Calculations with PBEsol in SIESTA gave the band gap, ionisation energy and electron affinity of 7 films that contain sulfur, which are collected in the table. The crystal structures had been relaxed beforehand with a different method, LDA.

| crystal | crystal structure | film | band gap (eV) | ionisation energy (eV) | electron affinity (eV) |
|---|---|---|---|---|---|
| MgS(10-10) | P6_3mc | 3.4 Å | 3.78 | 6.0 | 2.2 |
| MgZn2S3(010) | Cc | 5.7 Å | 2.90 | 5.7 | 2.8 |
| Zn3SeS2(100) | Imm2 | 5.7 Å | 2.28 | 5.9 | 3.6 |
| Pb2SeS(010) | C2/m | 8.4 Å | 1.09 | 4.5 | 3.4 |
| ZrSnS4(110) | Imma | 7.6 Å | 0.89 | 6.0 | 5.1 |
| Ge5Te4S(010) | Cm | 4.1 Å | 0.53 | 4.5 | 3.9 |
| Au4S3O3(100) | C2 | 17.1 Å | 0.21 | 5.8 | 5.6 |

The band gap ranges from 0.21 eV for Au4S3O3(100) to 3.78 eV for MgS(10-10). As a tendency, the crystals whose band gap is larger show a smaller electron affinity. Compared with Pb2SeS(010), Zn3SeS2(100) has a larger band gap, 2.28 eV against 1.09 eV. Its electron affinity, however, is larger: 3.6 eV against 3.4 eV.